### Volume per atom, shear modulus and Debye temperature of crystals that contain zirconium

Using VASP 6.6.1 and PBEsol, the volume per atom, shear modulus and Debye temperature were calculated for 7 crystals that contain zirconium. The results are tabulated below.

| crystal | volume per atom (Å³) | shear modulus (GPa) | elastic Debye temperature (K) |
|---|---|---|---|
| ZrAg (R-3m) | 19.220 | 22 | 203 |
| ZrP (rock salt) | 17.942 | 80 | 476 |
| Zr3Sn3N8 (R-3m) | 13.386 | 75 | 476 |
| ZrSiC2 (P3m1) | 13.177 | 52 | 482 |
| ZrHf3N4 (Cmmm) | 11.444 | 164 | 534 |
| ZrHfCo4Si4 (Cmmm) | 13.055 | 117 | 541 |
| ZrHf2C3 (Immm) | 12.384 | 184 | 586 |

In general, the volume per atom falls as the Debye temperature rises, though not in every case. One departure concerns ZrHfCo4Si4 and ZrHf3N4. The Debye temperature is 541 K for ZrHfCo4Si4 and 534 K for ZrHf3N4, while the volume per atom is 13.055 Å³ and 11.444 Å³ respectively, so the volume per atom of ZrHfCo4Si4 is larger despite the higher Debye temperature.